Table of elastic constant C12 and volume per atom for crystals of space group P3m1

The table lists elastic constant C12 and volume per atom for 9 crystals of space group P3m1, calculated with MACE-MPA-0 in MACE.

```
crystal	C12 (GPa)	volume per atom (Å³)
AlGa2SbN2	76	16.55
Al5InPN5	96	12.78
Hg4SeS3	39	28.08
ZrNbSi	68	19.45
HfTiMo2CN3	192	10.66
AlSbAsN	81	20.35
ZrNbSnO6	82	11.63
Zn6TeSe2S3	38	22.82
Ta2V2CN3	180	9.73
```

- Elastic constant C12 tends to be lower where volume per atom is larger.
- Al5InPN5 and ZrNbSnO6 go against this: Al5InPN5 has the larger volume per atom (12.78 Å³ against 11.63 Å³) but the higher elastic constant C12 (96 GPa against 82 GPa).
- Mean elastic constant C12: 125 GPa for the 5 crystals that contain nitrogen, 57 GPa for the others.
- Of all entries, HfTiMo2CN3 has the highest elastic constant C12, 192 GPa, and Zn6TeSe2S3 the lowest elastic constant C12, 38 GPa.